Here you find calculated volume per atom, formation energy and density of states near the Fermi level for 12 crystals of space group I-4m2. The method is r2SCAN, and the program is the unnamed code. Note the difference: the mean atomic mass is not computed. It is fixed by the formula.

| crystal | volume per atom (Å³) | formation energy (eV/atom) | DOS within 0.2 eV of the Fermi level (states/eV per atom) | mean atomic mass (u) |
|---|---|---|---|---|
| TiSiN | 11.267 | −0.590 | 0.7 | 30.0 |
| Zr2HfNbN4 | 11.603 | −1.721 | 0.4 | 63.7 |
| NbRuO4 | 12.322 | −1.945 | 0.3 | 43.0 |
| TiWC | 12.852 | −0.434 | 0.5 | 81.2 |
| Cu2AgPt | 13.958 | −0.015 | 0.3 | 107.5 |
| Zr4CN2 | 14.213 | −1.428 | 0.6 | 57.8 |
| HfPdRuSi2 | 15.287 | −0.726 | 0.4 | 88.4 |
| InCuAg2 | 16.886 | 0.028 | 0.3 | 98.5 |
| ZrZnAgC2 | 18.908 | 0.429 | 0.4 | 57.7 |
| GeSn | 23.062 | 0.275 | 0.4 | 95.7 |
| Ge4Sn | 25.170 | 0.041 | 0.0 | 81.8 |
| In2AuBiSe2 | 31.074 | −0.226 | 0.1 | 132.3 |

Compare the formation energy and volume per atom columns. Mostly, where the formation energy is higher, the volume per atom is larger too. Take ZrZnAgC2 and In2AuBiSe2. The formation energy of ZrZnAgC2 is higher (0.429 eV/atom vs. −0.226 eV/atom), but its volume per atom is smaller (18.908 Å³ vs. 31.074 Å³). This goes against the trend.

Compare TiSiN with NbRuO4 as well. The formation energy is −0.590 eV/atom for TiSiN and −1.945 eV/atom for NbRuO4. So TiSiN has the higher formation energy. But the volume per atom of TiSiN (11.267 Å³) is smaller than that of NbRuO4 (12.322 Å³). This is a further exception. The volume per atom spans from 11.267 Å³ for TiSiN to 31.074 Å³ for In2AuBiSe2.